Point defects in crystals that contain germanium, calculated outward shift of the neighbours, defect formation energy and maximum shift of a host atom

This table covers 18 point defects in crystals that contain germanium. Listed are outward shift of the neighbours, defect formation energy and maximum shift of a host atom, calculated at the SevenNet-l3i5 level with SevenNet.

```
crystal     crystal structure                                                defect  mean outward shift of neighbours (Å)  defect formation energy (eV)  max. shift of a host atom (Å)
Si5Ge3                    R3m     Si-on-Ge antisite (site 1 of 3), cell of 32 atoms                                −0.040                        −0.055                           0.05
SiGe                     Pmma                   Si-on-Ge antisite, cell of 32 atoms                                −0.044                         0.040                           0.05
SiGe9                     I-4                   Ge-on-Si antisite, cell of 40 atoms                                 0.059                         0.023                           0.06
BaSrZn2Ge2              P-6m2                          Ba vacancy, cell of 23 atoms                                −0.016                         2.449                           0.11
Ru4SiGe3                   R3                   Ge-on-Si antisite, cell of 32 atoms                                 0.067                         0.655                           0.11
Si3Ge3N8                   C2            Si vacancy (site 2 of 2), cell of 27 atoms                                 0.184                        10.179                           0.19
PdPt7Si7Ge                 Pm     Ge-on-Pt antisite (site 3 of 5), cell of 32 atoms                                 0.027                         2.196                           0.21
Zr2SiGeO8                 I-4            O vacancy (next to 1 Si), cell of 23 atoms                                −0.211                         5.729                           0.21
Ti2SiGe                  P2/m                          Ge vacancy, cell of 23 atoms                                −0.020                         1.151                           0.25
Si7Ge2Sn                  R3m           Ge vacancy (next to 4 Si), cell of 29 atoms                                −0.291                         2.794                           0.32
Si3Ge7                    R3m            Ge vacancy (site 6 of 7), cell of 29 atoms                                −0.347                         2.008                           0.36
SiGe4Sn3                 P3m1            Sn vacancy (site 3 of 3), cell of 31 atoms                                −0.359                         1.227                           0.36
Si3Ge2Sn                 Imm2  Ge vacancy (next to 2 Ge and 2 Sn), cell of 29 atoms                                −0.352                         1.103                           0.45
SiGe6Sn5                 P3m1            Ge vacancy (site 4 of 6), cell of 35 atoms                                −0.430                         0.785                           0.49
Si3GeSnC3                P3m1                   Si-on-Sn antisite, cell of 32 atoms                                −0.121                        −2.505                           0.57
SiGeSn2O8                Cmm2             O vacancy (site 1 of 4), cell of 23 atoms                                −0.185                         4.014                           0.66
Si3GeO8                    C2             O vacancy (site 4 of 4), cell of 23 atoms                                −0.319                         5.135                           0.73
Si3Ge2C                  P3m1                           C vacancy, cell of 23 atoms                                −1.496                        −0.790                           1.50
```

Across these crystals, defect formation energy and outward shift of the neighbours vary without a clear connection. Values of defect formation energy range from −2.505 eV for the Si-on-Sn antisite in Si3GeSnC3 to 10.179 eV for the Si vacancy in Si3Ge3N8. The defects carry no charge. Atoms removed or added are exchanged with the pure elements.